**Table of density of states near the Fermi level, mean nearest-neighbour distance and formation energy for crystals of space group R-3m that contain molybdenum**

I used VASP with PBEsol to calculate the density of states near the Fermi level, mean nearest-neighbour distance and formation energy for 10 crystals of space group R-3m that contain molybdenum. The table gives the values I obtained. I did not calculate the mean atomic mass, since it can be worked out from the chemical formula alone.

```
crystal,DOS within 0.2 eV of the Fermi level (states/eV per atom),mean atomic mass (u),mean nearest-neighbour distance (Å),formation energy (eV/atom)
IrMo,0.79,144.1,2.7325,-0.129
Ta3Mo2,0.73,146.9,2.7398,-0.161
RuMoN2,0.67,56.3,2.1268,0.148
TiTaW2Mo4,0.61,122.5,2.7118,-0.143
Mo2N,0.56,68.6,2.1285,-0.398
Nb2WMo2,0.53,112.3,2.7351,-0.091
LiMoN2,0.51,32.7,2.0900,-0.630
V2WMo2C5,0.48,53.8,2.1128,-0.138
Hf2Mo2CN3,0.47,75.4,2.1926,-0.905
TaMo3,0.45,117.2,2.7360,-0.096
```

There is a rough trend in the table. The crystals with a higher mean atomic mass usually also have a larger mean nearest-neighbour distance. For IrMo and TaMo3, the relation is reversed. The mean atomic mass of IrMo is higher (144.1 u against 117.2 u), but its mean nearest-neighbour distance is smaller (2.7325 Å against 2.7360 Å).